## Point defects in crystals that contain bromine, calculated maximum atomic spin moment, gap between filled and empty levels and defect formation energy

Below are the maximum atomic spin moment, gap between filled and empty levels and defect formation energy of 16 point defects in crystals that contain bromine, as calculated using PBEsol in VASP 6.6.1.

| crystal | crystal structure | defect | max. spin moment of an atom (μB) | gap between filled and empty levels (eV) | defect formation energy (eV) |
|---|---|---|---|---|---|
| Sr2BBrN2 | R-3m | Sr vacancy, cell of 23 atoms | 0.308 | 0.36 | 6.618 |
| CsBrF4 | Immm | Cs vacancy, cell of 23 atoms | 0.117 | 0.00 | 5.535 |
| InBiBr6 | – | Bi vacancy, sheet, cell of 31 atoms | 0.366 | 0.82 | 5.533 |
| Ca2BrN | R-3m | Ca vacancy, +2.25% biaxial strain in the (0001) plane, cell of 27 atoms | 0.363 | 0.25 | 5.169 |
| Pb2BrClF2 | P4mm | F vacancy, cell of 23 atoms | 0.078 | 0.03 | 4.809 |
| Na3BrCl2 | I4/mmm | Cl vacancy, cell of 29 atoms | 0.017 | 0.17 | 4.411 |
| K2BrCl | P4/mmm | Br vacancy, cell of 31 atoms | 0.008 | 0.19 | 4.179 |
| K4Br3Cl | Im-3m | Br vacancy, cell of 31 atoms | 0.008 | 0.08 | 4.164 |
| Na6BrClO2 | Fm-3m | Na vacancy, cell of 39 atoms | 0.255 | 0.00 | 2.826 |
| Li5BrCl4 | Immm | Cl interstitial, cell of 31 atoms | 0.339 | 0.45 | 2.079 |
| K4Br2O | I4/mmm | K vacancy (14-fold site), cell of 34 atoms | 0.180 | 0.00 | 1.988 |
| RbVBr3 | P6_3/mmc | Rb vacancy, cell of 29 atoms | 2.468 | 0.00 | 1.647 |
| Sr2H2BrCl | P4mm | H vacancy, cell of 23 atoms | 0.054 | 0.71 | 1.418 |
| CaH12Br2O6 | P321 | Br interstitial, cell of 43 atoms | 0.382 | 0.50 | 1.175 |
| CsBr | rock salt | Cs vacancy, cell of 31 atoms | 0.091 | 0.00 | 1.082 |
| Cs2ScCoBr6 | P-3m1 | Cs interstitial, cell of 31 atoms | 1.819 | 0.18 | 1.074 |

In this table there is no clear relationship between defect formation energy and maximum atomic spin moment. The Cs vacancy in CsBr and the Cs interstitial in Cs2ScCoBr6 are almost level on defect formation energy, at 1.082 eV and 1.074 eV, yet the maximum atomic spin moment is 0.091 μB for the one and 1.819 μB for the other.